This table contains band gaps of 17 crystals that contain oxygen. The values come from LDA calculations run in GPAW 26.7.0. The geometries were taken from a previous relaxation with PBEsol. The column for mean atomic mass is computed from the formula alone.

```
crystal            band gap (eV)  mean atomic mass (u)
Hf2SiGeO8 (P2/m)           1.657                    49
Sr2HfPbO6 (Pmm2)           0.948                    66
NaAgH2O2 (Pma2)            1.317                    27
HfTiNb2O8 (Cmm2)           0.000                    45
WO2 (rutile)               0.000                    72
Ag6BiSbO8 (P2)             0.000                    69
NbAsO4 (Cmmm)              0.364                    39
MnCuO2 (P-1)               0.372                    38
Hf3TiO8 (Immm)             2.559                    59
Ga2CuAuO4 (P-6m2)          0.247                    58
TiTa2NbO8 (Immm)           0.000                    53
KLaMg2O4 (P4/mmm)          1.054                    36
TiNb2O6 (P-3m1)            0.000                    37
BaSrTi2O6 (Pmm2)           1.794                    42
As2O5 (Fdd2)               2.123                    33
WBi2O6 (Aea2)              1.714                    78
ZrSnPb2O6 (Pm)             2.418                    72
```

Band gap and mean atomic mass show no consistent connection in these data. Mean band gap: 0.091 eV for the 4 crystals that contain niobium, 1.246 eV for the remaining ones. Whether each of these crystals can actually be made is not established by calculations of this kind, and some are known only on paper.